Calculated layer spacing, ionisation energy and mean nearest-neighbour distance for sheets that contain tungsten

For 11 sheets that contain tungsten, the layer spacing, ionisation energy and mean nearest-neighbour distance were computed at the rev-vdW-DF2 level with Quantum ESPRESSO. The values are given in the table.

<table>
<tr><th>crystal</th><th>form</th><th>layer spacing (Å)</th><th>ionisation energy (eV)</th><th>mean nearest-neighbour distance (Å)</th></tr>
<tr><td>WSe2</td><td>parallel, Se over W</td><td>6.5837</td><td>5.3</td><td>2.543</td></tr>
<tr><td>WMoTe4</td><td>2 layers</td><td>7.0620</td><td>4.9</td><td>2.738</td></tr>
<tr><td>WS2</td><td>parallel, S over S</td><td>6.8191</td><td>5.8</td><td>2.416</td></tr>
<tr><td>WO2F2</td><td>2 layers</td><td>4.3938</td><td>9.0</td><td>1.818</td></tr>
<tr><td>WMoSe4</td><td>2 layers</td><td>6.5640</td><td>5.3</td><td>2.538</td></tr>
<tr><td>WS3</td><td>3 layers</td><td>5.7318</td><td>5.9</td><td>2.223</td></tr>
<tr><td>WTe2</td><td>4 layers</td><td>7.1120</td><td>4.8</td><td>2.734</td></tr>
<tr><td>W2SeS3</td><td>2 layers</td><td>6.3577</td><td>5.1</td><td>2.435</td></tr>
<tr><td>WMoS4</td><td>2 layers</td><td>6.1803</td><td>5.6</td><td>2.412</td></tr>
<tr><td>WCl2O2</td><td>2 layers</td><td>8.0484</td><td>8.1</td><td>1.987</td></tr>
<tr><td>WTeSe</td><td>4 layers</td><td>6.7680</td><td>4.4</td><td>2.618</td></tr>
</table>

The extremes of the ionisation energy were 9.0 eV for WO2F2 and 4.4 eV for WTeSe. Across the table, the ionisation energy mostly decreased where the mean nearest-neighbour distance increased. Against this tendency, the mean nearest-neighbour distance of WMoTe4 (2.738 Å) exceeded that of WTeSe (2.618 Å), while the ionisation energy of WMoTe4, at 4.9 eV, was higher than that of WTeSe, at 4.4 eV. The mean ionisation energy was 4.7 eV among the 3 crystals that contain tellurium and 6.3 eV among the others.